We calculated the band gap and ionisation energy of 6 sheets that contain bismuth with PBEsol+D3(BJ). The runs were done in GPAW. The table below collects the results. Before computing these properties, we relaxed each structure with PBEsol.

| crystal | band gap (eV) | ionisation energy (eV) |
|---|---|---|
| NaAgBi2Cl8 | 1.4 | 6.06 |
| BiSb3Se6 | 0.6 | 5.32 |
| BiSb3TeSe5 | 0.6 | 5.28 |
| AgBiCl4 | 1.4 | 6.02 |
| NaBiCl4 | 2.8 | 7.55 |
| BiSb3Te6 | 0.8 | 4.91 |

Among these crystals, the ionisation energy is highest for NaBiCl4 (7.55 eV). It is lowest for BiSb3Te6 (4.91 eV). A larger band gap usually goes with a higher ionisation energy in this set. The trend does not hold for BiSb3Te6 and BiSb3Se6. BiSb3Te6 has a band gap of 0.8 eV, which is larger than the 0.6 eV of BiSb3Se6. Its ionisation energy of 4.91 eV is still lower than the 5.32 eV of BiSb3Se6. Averaged over the 3 crystals that contain chlorine, the ionisation energy is 6.54 eV. The other crystals give a mean of 5.17 eV.